Table of distance to the site's neighbours and density of states near the Fermi level for point defects in crystals that contain silicon

Distance to the site's neighbours and density of states near the Fermi level of 18 point defects in crystals that contain silicon, from LDA calculations in the unnamed code.

\begin{tabular}{lrrrr}
\hline
crystal & crystal structure & defect & mean distance to neighbours (Å) & DOS within 0.4 eV of the Fermi level (states/eV per atom) \\
\hline
Ti3IrSi4 & Pm & 12.5\% Bi & 2.877 & 0.600 \\
Pt2SiGe & Pmc2\_1 & In-doped, cell of 32 atoms & 2.729 & 0.242 \\
WSiGe & Cmmm & 25\% Sn & 2.712 & 0.199 \\
Si3Ge4Sn & P3m1 & Bi-doped, cell of 32 atoms & 2.749 & 0.166 \\
Si2Ge3C & Imm2 & 16.7\% Bi & 2.485 & 0.165 \\
Si3Ge3Sn2C2 & R3m & In-doped, cell of 30 atoms & 2.270 & 0.158 \\
RuSi & CsCl type & In-doped, cell of 32 atoms & 2.610 & 0.160 \\
CeIr2Si2 & P4/nmm & Ge-doped, cell of 30 atoms & 2.465 & 1.168 \\
CoSi2 & fluorite & Bi-doped, cell of 24 atoms & 2.433 & 0.316 \\
NiPtSi2 & Pmn2\_1 & Co-doped, cell of 32 atoms & 2.528 & 0.265 \\
Zr5Si2C3 & R-3m & As-doped, cell of 30 atoms & 2.800 & 0.335 \\
WSiC2 & P6\_3mc & 12.5\% Bi & 2.252 & 0.354 \\
SiGe2C & R3m & P-doped, cell of 28 atoms & 1.832 & 0.170 \\
La2Mn3AuSi4 & P-4m2 & Zn-doped, cell of 30 atoms & 2.431 & 0.821 \\
Si4Ge2C & Cm & 12.5\% Ga & 2.347 & 0.095 \\
Ni4Si3Ge & Pm & Pb-doped, cell of 32 atoms & 2.594 & 0.281 \\
Co4NiSi10 & R-3m & 10\% Sn & 2.715 & 0.305 \\
Si4Ge3C & P-43m & P-doped, cell of 64 atoms & 2.308 & 0.118 \\
\hline
\end{tabular}

Of all entries, Ti3IrSi4 with 12.5% Bi has the largest distance to the site's neighbours and P-doped SiGe2C the smallest distance to the site's neighbours, with 2.877 Å and 1.832 Å. In this table, density of states near the Fermi level does not follow distance to the site's neighbours in any clear way. The 7 crystals that contain carbon have a mean distance to the site's neighbours of 2.328 Å, the others 2.622 Å. For Si2Ge3C with 16.7% Bi and Ge-doped CeIr2Si2, distance to the site's neighbours is nearly equal at 2.485 Å and 2.465 Å, yet density of states near the Fermi level is 0.165 states/eV per atom and 1.168 states/eV per atom.